# Calculated band gaps for crystals of space group P-6m2

The table below lists the band gaps of 7 crystals of space group P-6m2, which I calculated with TASK in GPAW. All structures had been relaxed with PBE+D3(BJ) first, and the calculations here were done on those. The mean atomic mass was derived from the formula rather than from the runs.

```
crystal     mean atomic mass (u)  band gap (eV)
Ga2TeSe                    86.50            1.0
CaLuH2N                    46.21            1.0
Ga2SeS                     62.62            2.2
Al2B2AsPN2                 26.19            0.4
W3MoSe8                   106.60            1.1
WMoSe4                     99.28            1.1
AlBPN                      20.69            0.5
```

The band gap ranged from 0.4 eV for Al2B2AsPN2 up to 2.2 eV for Ga2SeS. There was a general tendency for a higher mean atomic mass to go with a larger band gap. This did not hold for W3MoSe8 compared with Ga2SeS. With a higher mean atomic mass of 106.60 u against 62.62 u, W3MoSe8 still had a smaller band gap, 1.1 eV against 2.2 eV. The 4 crystals that contain selenium had a mean band gap of 1.4 eV, against 0.6 eV for the rest.